The following values of outward shift of the neighbours and maximum shift of a host atom were obtained from GFN1-xTB calculations in tblite 0.8.0 for 10 point defects in crystals that contain platinum.

```json
[
  {"crystal": "Pt3Se5S", "crystal structure": "–", "defect": "Pt-on-Se antisite (site 3 of 5), sheet, cell of 27 atoms", "mean outward shift of neighbours (Å)": -0.011, "max. shift of a host atom (Å)": 0.0},
  {"crystal": "Zr3PtS8", "crystal structure": "R-3m", "defect": "Pt-on-Zr antisite, cell of 24 atoms", "mean outward shift of neighbours (Å)": -0.030, "max. shift of a host atom (Å)": 0.1},
  {"crystal": "Pt3TeSe4S", "crystal structure": "Cm", "defect": "S-on-Se antisite (site 2 of 4), cell of 27 atoms", "mean outward shift of neighbours (Å)": -0.059, "max. shift of a host atom (Å)": 0.1},
  {"crystal": "Pt7Sb", "crystal structure": "Fm-3m", "defect": "Pt vacancy (next to 10 Pt and 2 Sb), cell of 31 atoms", "mean outward shift of neighbours (Å)": -0.086, "max. shift of a host atom (Å)": 0.2},
  {"crystal": "PtS2", "crystal structure": "–", "defect": "S-on-Pt antisite, sheet, cell of 36 atoms", "mean outward shift of neighbours (Å)": -0.101, "max. shift of a host atom (Å)": 0.1},
  {"crystal": "Pt4SeS7", "crystal structure": "–", "defect": "S vacancy (site 3 of 3), sheet, cell of 35 atoms", "mean outward shift of neighbours (Å)": -0.171, "max. shift of a host atom (Å)": 0.2},
  {"crystal": "PtSeS", "crystal structure": "–", "defect": "Se vacancy, sheet, cell of 35 atoms", "mean outward shift of neighbours (Å)": -0.192, "max. shift of a host atom (Å)": 0.3},
  {"crystal": "Pt4Se7S", "crystal structure": "–", "defect": "Pt vacancy (site 3 of 3), sheet, cell of 23 atoms", "mean outward shift of neighbours (Å)": -0.208, "max. shift of a host atom (Å)": 0.8},
  {"crystal": "PtS", "crystal structure": "P4_2/mmc", "defect": "Pt vacancy, −0.75% biaxial strain in the (001) plane, cell of 31 atoms", "mean outward shift of neighbours (Å)": -0.280, "max. shift of a host atom (Å)": 0.4},
  {"crystal": "PtSe2", "crystal structure": "CdI2 type", "defect": "Se vacancy, +1.6% biaxial strain in the (0001) plane, cell of 26 atoms", "mean outward shift of neighbours (Å)": -0.357, "max. shift of a host atom (Å)": 0.4}
]
```

The table shows a tendency for the maximum shift of a host atom to be smaller in crystals whose outward shift of the neighbours is larger. The tendency does not hold for every pair. For the Pt vacancy in Pt4Se7S, the outward shift of the neighbours is larger than for the Se vacancy in PtSe2 (-0.208 Å and -0.357 Å), but the maximum shift of a host atom is larger (0.8 Å and 0.4 Å). The largest outward shift of the neighbours in the table belongs to the Pt-on-Se antisite in Pt3Se5S, at -0.011 Å, and the smallest to the Se vacancy in PtSe2, at -0.357 Å.